The Debye temperature and Poisson's ratio of 14 crystals of space group Pmmn fill the table below. None of these numbers is measured. UPET 0.3.1 computes them all with PET-MAD-S 1.6.

| crystal | elastic Debye temperature (K) | Poisson's ratio |
|---|---|---|
| CaCdF4 | 371.6 | 0.3477 |
| VPdPt | 348.7 | 0.3102 |
| Zr2CN | 678.5 | 0.2068 |
| Li2Al3Ag3 | 298.3 | 0.3202 |
| HfTiC2 | 641.2 | 0.1878 |
| K3AuSi4 | 210.2 | 0.2956 |
| LiAgCl2 | 234.7 | 0.3376 |
| TiV | 380.4 | 0.3339 |
| ScInN2 | 612.3 | 0.2468 |
| Cu2AgSn | 232.0 | 0.3717 |
| YScN2 | 709.8 | 0.1780 |
| Au3Pb | 108.2 | 0.4136 |
| BaSrCl4 | 214.5 | 0.3310 |
| ScTiN2 | 892.8 | 0.2124 |

The highest Debye temperature belongs to ScTiN2 (892.8 K) and the lowest to Au3Pb (108.2 K). Where the Debye temperature is higher, the Poisson's ratio tends to be lower. Compare CaCdF4 with K3AuSi4. The Debye temperature is higher for CaCdF4, 371.6 K against 210.2 K, and still the Poisson's ratio of CaCdF4 is higher: 0.3477 against 0.2956.